Data set of crystals of space group R-3m that contain oxygen: effective hole mass, effective electron mass and band gap

The effective hole mass, effective electron mass and band gap listed here for 8 crystals of space group R-3m that contain oxygen are calculated values. We obtained them with r2SCAN in VASP 6.6.1. The structures used here are not relaxed with the same method. They were relaxed earlier with PBE.

| crystal | hole mass (mₑ) | electron mass (mₑ) | band gap (eV) |
|---|---|---|---|
| Sr2SeO | 0.58 | 0.5 | 2.4 |
| HfTiO4 | 0.65 | 1.2 | 1.8 |
| Sr2SO | 0.67 | 0.5 | 2.9 |
| ZrHfO4 | 0.71 | 1.0 | 3.9 |
| Zr3Hf2O10 | 0.73 | 1.1 | 3.9 |
| Mg2Zn3O5 | 1.25 | 0.3 | 2.3 |
| BaMgC2O6 | 1.86 | 0.9 | 4.7 |
| BaSr2P2O8 | 2.09 | 0.4 | 6.1 |

Across the table, a larger band gap tends to go with a larger effective hole mass. Sr2SO and Mg2Zn3O5 are an example where the tendency fails: the band gap of Sr2SO is larger (2.9 eV against 2.3 eV), and still its effective hole mass, 0.67 mₑ, is smaller than the 1.25 mₑ found for Mg2Zn3O5. BaSr2P2O8 has the largest band gap in the table, at 6.1 eV. The smallest band gap belongs to HfTiO4, at 1.8 eV.